### On the density, volume per atom and net spin moment per atom of crystals that contain cobalt

In this table you will find 7 crystals that contain cobalt. I computed their density, volume per atom and net spin moment per atom with PBEsol, running VASP 6.6.1.

```
crystal      structure  density (g/cm³)  volume per atom (Å³)  net moment per atom (μB)
MgCo2O3           P3m1            4.697                 11.20                      0.96
BaCoO3        P6_3/mmc            6.291                 12.89                      0.20
Al2InFe3Co6       Immm            8.184                 11.67                      1.25
Co2NiPtSi4        Pmm2            8.414                 11.94                      0.07
Co3Sn2Se2         R-3m            8.472                 16.02                      0.12
Fe3CoNi           Fmm2            8.686                 10.90                      1.97
FeCoNi            Imm2            9.010                 10.66                      1.58
```

Where the volume per atom is larger, the net spin moment per atom is mostly smaller. Compare BaCoO3 and Co2NiPtSi4. The volume per atom is 12.89 Å³ for BaCoO3 and 11.94 Å³ for Co2NiPtSi4, the net spin moment per atom 0.20 μB and 0.07 μB. Here the crystal with the larger volume per atom has the larger net spin moment per atom, contrary to the trend. At one end of the range in net spin moment per atom stands Fe3CoNi with 1.97 μB, at the other Co2NiPtSi4 with 0.07 μB.